Using UPET 0.3.1 at the PET-OMat-S level, the distance to the site's neighbours, substitution energy and change in volume per atom were obtained for 9 point defects in crystals that contain germanium. They are listed below.

| crystal | crystal structure | defect | mean distance to neighbours (Å) | substitution energy (eV) | change in volume (%) |
|---|---|---|---|---|---|
| CoNiSi3Ge | R3m | Pt-doped, cell of 24 atoms | 2.49 | -0.1 | 2.73 |
| HfGe5N8 | I-4 | Sb-doped, cell of 28 atoms | 2.08 | 2.0 | 2.54 |
| Si3Ge5Sn3C | P3m1 | Sb-doped, cell of 36 atoms | 2.70 | 0.7 | 1.80 |
| Si6Ge5C | P3m1 | Sb-doped, cell of 36 atoms | 2.57 | 0.9 | 1.58 |
| SiGe2Sn | P3m1 | Bi-doped, cell of 32 atoms | 2.75 | 0.7 | 1.18 |
| Si7Ge9 | P3m1 | In-doped, cell of 48 atoms | 2.58 | 1.0 | 0.96 |
| Ge4TeSe2S | R3m | As-doped, cell of 32 atoms | 2.61 | 0.7 | -0.91 |
| Zn2GeSnO6 | R3 | Si-doped, cell of 40 atoms | 1.85 | -2.5 | -1.45 |
| SiGe2 | Cmcm | B-doped, cell of 24 atoms | 2.14 | 0.8 | -3.65 |

The change in volume per atom and the substitution energy appear unrelated for these crystals. Of all the entries, Sb-doped HfGe5N8 has the highest substitution energy, at 2.0 eV. The lowest is that of Si-doped Zn2GeSnO6, at -2.5 eV. For the 3 crystals that contain tin, the mean substitution energy is -0.4 eV. The remaining crystals give 0.9 eV. The defects carry no charge, and the atoms added or removed are exchanged with the pure elements.